Sheets that contain selenium: calculated band gap, layer spacing and density of states near the Fermi level

This table covers 6 sheets that contain selenium. The columns give band gap, layer spacing and density of states near the Fermi level, calculated with r2SCAN+D3(BJ) using GPAW 26.7.0.

| crystal | form | band gap (eV) | layer spacing (Å) | DOS within 0.2 eV of the Fermi level (states/eV per atom) |
|---|---|---|---|---|
| NbRhTe2Se2 | 2 layers | 0.000 | 6.491 | 0.12 |
| TiSe2 | parallel, Se over Ti | 0.000 | 6.265 | 0.24 |
| NbSnSe4 | 2 layers | 0.000 | 6.057 | 0.43 |
| GeTeSe | 4 layers | 0.000 | 6.547 | 0.51 |
| TaMoSe4 | 2 layers | 0.000 | 6.389 | 0.52 |
| VSe2 | 5 layers | 0.000 | 6.194 | 0.78 |

No clear pattern links the density of states near the Fermi level to the layer spacing in this set. GeTeSe has the largest layer spacing in the table, at 6.547 Å. NbSnSe4 has the smallest, at 6.057 Å.